The table below lists the surface energy, band gap and mean nearest-neighbour distance of 11 films that contain zinc, all calculated with LDA in SIESTA.

```
crystal,crystal structure,film,surface energy (J/m²),band gap (eV),mean nearest-neighbour distance (Å)
LiZn(001),Fd-3m,8.9 Å,1.34,0.000,2.5221
CaZn2Sb2(11-20),P-3m1,6.6 Å,0.74,0.448,2.7221
BaZnAsF(100),P4/nmm,6.3 Å,0.92,0.740,2.4807
ZnO(10-10),wurtzite,11.2 Å,1.42,1.113,1.9057
Zn2CdHg3Te6(010),Cm,13.4 Å,0.34,1.189,2.6701
ZnSiN2(11-20),P3m1,4.6 Å,1.92,1.242,1.7465
Zn2TeSe(11-20),R3m,8.3 Å,0.45,1.883,2.4616
MgZnO2(010),Cm,4.9 Å,1.66,2.281,1.8947
MgZnSe2(10-10),P6_3mc,3.6 Å,0.52,2.681,2.4039
ZnSe(11-20),wurtzite,4.0 Å,0.51,3.129,2.3738
ZnF2(001),rutile,7.8 Å,1.20,3.928,1.9146
```

The mean nearest-neighbour distance and the surface energy broadly move in opposite directions: a larger mean nearest-neighbour distance usually comes with a lower surface energy. LiZn(001) and ZnSe(11-20) go against this tendency: with a mean nearest-neighbour distance of 2.5221 Å, LiZn(001) exceeds ZnSe(11-20) (2.3738 Å) in this respect, yet its surface energy, 1.34 J/m², is higher than that of ZnSe(11-20), 0.51 J/m². Of all the crystals listed, CaZn2Sb2(11-20) has the largest mean nearest-neighbour distance (2.7221 Å) and ZnSiN2(11-20) the smallest (1.7465 Å).